The table below lists electron affinity, minimum direct gap and ionisation energy for 11 films that contain indium. All values are calculated, using PBEsol+D3(BJ) in SIESTA 5.4.2. All crystal structures come from an earlier relaxation with PBE.

```
crystal,crystal structure,film,electron affinity (eV),minimum direct gap (eV),ionisation energy (eV)
In2SeS2(100),C2,4.9 Å,5.29,0.930,6.0
GaInO3(100),C2/m,19.4 Å,5.23,1.426,6.6
AlInHgO4(11-20),R3m,5.0 Å,4.97,1.642,6.6
AlInCdO4(11-20),R3m,5.0 Å,4.72,0.888,5.5
AlInAs2(11-20),R3m,6.3 Å,4.65,0.576,5.1
GaInAsP(11-20),R3m,6.2 Å,4.55,0.808,5.1
InSb(10-10),wurtzite,16.1 Å,4.15,0.330,4.5
GaIn3N4(010),Cm,3.5 Å,4.06,1.585,5.4
GaIn2SbAs2(010),Imm2,13.1 Å,4.03,0.491,4.5
In5As2P3(11-20),R3m,8.6 Å,3.89,1.139,5.0
GaInP2(11-20),R3m,4.1 Å,3.52,2.053,5.4
```

There is a rough trend. A higher ionisation energy mostly comes with a larger electron affinity. It doesn't hold for every pair. GaInP2(11-20) has an ionisation energy of 5.4 eV and InSb(10-10) one of 4.5 eV. Still, the electron affinity of GaInP2(11-20) (3.52 eV) is smaller than that of InSb(10-10) (4.15 eV). I split the table. The 3 crystals that contain oxygen average 4.97 eV in electron affinity. The remaining ones average 4.27 eV. For electron affinity, In2SeS2(100) is at the top with 5.29 eV. GaInP2(11-20) is at the bottom with 3.52 eV.